Tabulated density and density of states near the Fermi level of crystals of three elements

For 10 crystals of three elements, the density and density of states near the Fermi level were calculated with PW91 in SIESTA. The values are collected in the following table. The column with the mean atomic mass is derived from the formula and not from any calculation.

```
crystal    structure  density (g/cm³)  mean atomic mass (u)  DOS within 0.2 eV of the Fermi level (states/eV per atom)
Cr2TeSe        P-3m1              5.9                 77.64                                                       0.40
Ni3PtPb4         R3m             12.5                149.99                                                       0.57
AgIrRu2         C2/m             14.0                125.56                                                       1.43
Y2Al3Cd3       P-6m2              5.0                 74.50                                                       0.57
Cu6RhIr        P-6m2             11.1                 84.55                                                       0.89
Zr5TaC4         P3m1              7.4                 68.51                                                       0.53
Ta3Nb2Ru3       R-3m             12.7                128.98                                                       0.98
TiNbSi4         F222              4.8                 42.19                                                       0.27
Si2GeC            Pm              3.7                 35.20                                                       0.06
TiNbN2          R-3m              6.8                 42.20                                                       0.43
```

With 14.0 g/cm³, the density of AgIrRu2 is the highest in the table. That of Si2GeC, 3.7 g/cm³, is the lowest. For most pairs of crystals, the one with the higher density of states near the Fermi level also has the higher density. The comparison of Y2Al3Cd3 with TiNbN2 departs from the trend: the density of states near the Fermi level is 0.57 states/eV per atom for Y2Al3Cd3 and 0.43 states/eV per atom for TiNbN2, but the density is 5.0 g/cm³ and 6.8 g/cm³, so Y2Al3Cd3 has the lower value.